For 12 point defects in crystals that contain tin, the table gives the change in volume per atom and distance to the site's neighbours as calculated with PBEsol in VASP.

| crystal | crystal structure | defect | change in volume (%) | mean distance to neighbours (Å) |
|---|---|---|---|---|
| SnO2 | Pa-3 | Sb-doped, cell of 24 atoms | 1.541 | 2.06 |
| NbCoSn | I-4m2 | Pt-doped, −1.5% biaxial strain in the (001) plane, cell of 24 atoms | 1.438 | 2.64 |
| RbSn2AsBr2 | P-6m2 | Se-doped, cell of 24 atoms | −1.103 | 3.21 |
| Si4SnC | P3m1 | B-doped, −1.6% biaxial strain in the (0001) plane, cell of 24 atoms | 0.704 | 2.14 |
| LaSn3 | Cu3Au type | Y-doped, cell of 32 atoms | −0.660 | 3.30 |
| Ta3Nb3Sn2 | Pmm2 | 16.7% Zr | 1.479 | 3.09 |
| In2CdSnAs4 | I-42m | Ga-doped, cell of 32 atoms | −1.551 | 2.47 |
| InAg3Au2Sn2 | Pm | 8.33% Pd | −1.030 | 2.96 |
| CuAgHgSnTe4 | I-4 | Pd-doped, cell of 40 atoms | 0.330 | 2.58 |
| In2Ag3Sn | P4/mmm | Pb-doped, cell of 24 atoms | 1.628 | 3.12 |
| Si8GeSn3 | P31m | 4.17% Sb | 1.637 | 2.71 |
| WSnO5 | Pmc2_1 | Al-doped, cell of 28 atoms | −1.532 | 1.93 |

The change in volume per atom is largest for Si8GeSn3 with 4.17% Sb (1.637 %) and smallest for Ga-doped In2CdSnAs4 (−1.551 %). The distance to the site's neighbours and the change in volume per atom show no clear relation in this table.